Here we compare 14 crystals of the WC type by their bulk modulus, lattice parameter c, density and volume per atom. The values are not measured but calculated, with PET-OMAD-S in UPET.

```
crystal  bulk modulus (GPa)  c (Å)  density (g/cm³)  volume per atom (Å³)
MoN                   327.4  2.828             9.23                  9.89
TaN                   315.0  2.869            15.22                 10.63
WN                    361.0  2.881            16.25                 10.11
ZrN                   222.8  2.891             7.25                 12.05
TiS                   142.4  3.184             4.64                 14.31
WP                    244.2  3.195            12.53                 14.24
HfS                   157.7  3.409            10.50                 16.64
ZrS                   140.8  3.427             5.93                 17.26
ZrSe                  120.5  3.605             7.27                 19.43
ZrTe                   99.7  3.857             7.76                 23.40
CuIr                  250.2  4.252            16.38                 12.96
CuPt                  202.8  4.277            16.02                 13.40
IrRu                  352.6  4.312            17.83                 13.65
YNb                    83.6  5.162             6.69                 22.56
```

There is a tendency for volume per atom and bulk modulus to run in opposite directions: a larger volume per atom generally comes with a lower bulk modulus. Compare IrRu with ZrN. The volume per atom of IrRu is 13.65 Å³, that of ZrN 12.05 Å³, and yet the bulk modulus of IrRu (352.6 GPa) is higher than that of ZrN (222.8 GPa).